The table below lists the elastic constant C12 and longitudinal speed of sound of 9 crystals of three elements, calculated with PET-OMAD-S in UPET.

| crystal | structure | C12 (GPa) | longitudinal speed of sound (km/s) |
|---|---|---|---|
| BaCd2P2 | P-3m1 | 32 | 4.14 |
| Mo2SbAs | P-6m2 | 94 | 5.49 |
| TaNbC2 | P3m1 | 176 | 6.54 |
| AlInO3 | R3c | 153 | 6.98 |
| GaIn2Se3 | P-3m1 | 38 | 3.43 |
| CdHg2Te3 | I-4m2 | 24 | 2.68 |
| CaCu2Si2 | I4/mmm | 39 | 6.12 |
| NbCo2Rh | P4/mmm | 189 | 6.27 |
| Li2CuAs | P6_3/mmc | 47 | 4.92 |

Across the table, the elastic constant C12 is usually higher where the longitudinal speed of sound is higher. The tendency does not hold for AlInO3 and NbCo2Rh: AlInO3 has the higher longitudinal speed of sound of the two, 6.98 km/s against 6.27 km/s, but its elastic constant C12, 153 GPa, is lower than that of NbCo2Rh, 189 GPa. Among these crystals, NbCo2Rh shows the highest elastic constant C12 (189 GPa), while CdHg2Te3 shows the lowest (24 GPa).